**Data memo: band gaps of crystals that contain gallium**

Calculations with rVV10 in Quantum ESPRESSO gave the band gaps shown below for 13 crystals that contain gallium. Structural relaxation was done separately, with PBEsol, prior to these calculations. No calculation is needed for the mean atomic mass, which follows from the formula.

| crystal | structure | mean atomic mass (u) | band gap (eV) |
|---|---|---|---|
| AlGa3O6 | Cm | 33.2 | 2.66 |
| YGaN2 | Pmc2_1 | 46.7 | 1.18 |
| Ga4AsPN2 | Pm | 51.6 | 0.00 |
| AlGaIn2S6 | P-6m2 | 51.9 | 0.33 |
| Y2GaInN4 | R3m | 52.3 | 1.09 |
| GaInN2 | Pmc2_1 | 53.1 | 0.47 |
| Ga5As2P3 | I-4m2 | 59.1 | 1.14 |
| AlGa2As3 | Cm | 65.2 | 0.63 |
| GaAs | zinc blende | 72.3 | 0.22 |
| AlGa2SbAs2 | Cm | 73.0 | 0.16 |
| Ga4Sb2AsP | R3m | 78.5 | 0.00 |
| GaSb | zinc blende | 95.7 | 0.00 |
| GaCu2AgTe4 | I-42m | 101.9 | 0.00 |

The 3 crystals that contain antimony have a mean band gap of 0.05 eV. The others average 0.77 eV. Crystals with a larger band gap mostly have a lower mean atomic mass. One exception is AlGa2As3 against Ga4AsPN2: AlGa2As3 has the larger band gap (0.63 eV against 0.00 eV), yet its mean atomic mass is higher (65.2 u against 51.6 u). Ga5As2P3 also runs against the tendency. Its band gap is larger than that of AlGaIn2S6 (1.14 eV against 0.33 eV), yet its mean atomic mass is higher than that of AlGaIn2S6 (59.1 u against 51.9 u).